The density of states near the Fermi level and work function given below were computed for 11 films that contain tantalum at the PBE level, with CP2K 2026.2 used for all runs.

```
crystal	crystal structure	film	DOS within 0.2 eV of the Fermi level (states/eV per atom)	work function (eV)
TaNbGa6(010)	C2/m	5.7 Å	0.5	4.33
HfTaNb2C3(11-20)	R3m	4.8 Å	0.7	3.67
TaNb2N3(10-10)	–	8 Å, Ta at the surface	0.5	3.98
TaMo(100)	Cmmm	8.1 Å	1.1	3.85
HfTa2NbO8(010)	Imm2	7.0 Å	0.3	4.32
TaNbAsP(010)	Imm2	5.1 Å	1.0	4.53
TaGa3(100)	I4/mmm	3.8 Å	0.8	3.86
Ta2SeC(11-20)	P-6m2	9.5 Å	0.4	4.02
Ta5WC6(010)	Cmmm	20.1 Å	0.4	3.87
TiTaGe2(010)	Amm2	9.1 Å	0.8	3.66
TaW2CN2(010)	Amm2	4.4 Å	0.9	4.50
```

No consistent tendency linking work function to density of states near the Fermi level can be made out from these data. Similar work function does not mean similar density of states near the Fermi level here: TaGa3(100) and Ta5WC6(010) are at 3.86 eV and 3.87 eV in work function, but at 0.8 states/eV per atom and 0.4 states/eV per atom in density of states near the Fermi level.